## Crystals that contain copper and their calculated formation energy and minimum direct gap

For 7 crystals that contain copper, the formation energy and minimum direct gap listed in the table are results of calculations carried out with VASP at the rev-vdW-DF2 level.

| crystal | formation energy (eV/atom) | minimum direct gap (eV) |
|---|---|---|
| ZnCu2GeS4 (I-42m) | -0.55 | 0.28 |
| InCuBr4 (C2/m) | -0.82 | 0.36 |
| CuBiHN (R3m) | 0.68 | 0.43 |
| CuSn2SbBr8 (P4mm) | -0.63 | 0.54 |
| TiZnCu2S4 (I-42m) | -0.85 | 0.78 |
| Cu2WS4 (I-42m) | -0.53 | 1.75 |
| CuC2N3 (Cmcm) | 0.28 | 2.36 |

At one end of the range of formation energies stands CuBiHN with 0.68 eV/atom, at the other TiZnCu2S4 with -0.85 eV/atom. Within this table, the minimum direct gap and the formation energy show no clear relation to each other. Averaged over the 3 crystals that contain sulfur, the formation energy is -0.64 eV/atom, while the other crystals average -0.12 eV/atom.